The table lists the band gaps of 13 crystals that contain arsenic, calculated with PBE0 in PySCF 2.15.1. Before these calculations, each structure was relaxed with PBEsol. The column for mean atomic mass is derived from the formula alone.

| crystal | structure | mean atomic mass (u) | band gap (eV) |
|---|---|---|---|
| Ga2BiAs | P-4m2 | 106 | 0.00 |
| InAs | wurtzite | 95 | 0.85 |
| ZnSnAs2 | I-42d | 83 | 1.25 |
| SrCaAsCl | Pmmm | 60 | 1.40 |
| Ga3InAs4 | P-43m | 78 | 1.58 |
| Al2SbAs | P3m1 | 63 | 1.62 |
| OsAs2 | Pnnm | 113 | 1.98 |
| GaAlAs2 | P3m1 | 62 | 2.19 |
| Al3SbAs2 | I-4m2 | 59 | 2.45 |
| Li3As | Fm-3m | 24 | 2.49 |
| Al3As2P | P3m1 | 44 | 2.80 |
| Al2AsP | Pmn2_1 | 40 | 2.81 |
| Ca2AsI | P3m1 | 70 | 3.51 |

The band gap tends to be smaller where the mean atomic mass is higher. Compare Ca2AsI and Al3SbAs2: the mean atomic mass is 70 u against 59 u, the band gap 3.51 eV against 2.45 eV, so Ca2AsI combines a higher mean atomic mass with a band gap that is larger. Mean band gap: 1.26 eV for the 3 crystals that contain gallium, 2.12 eV for the rest.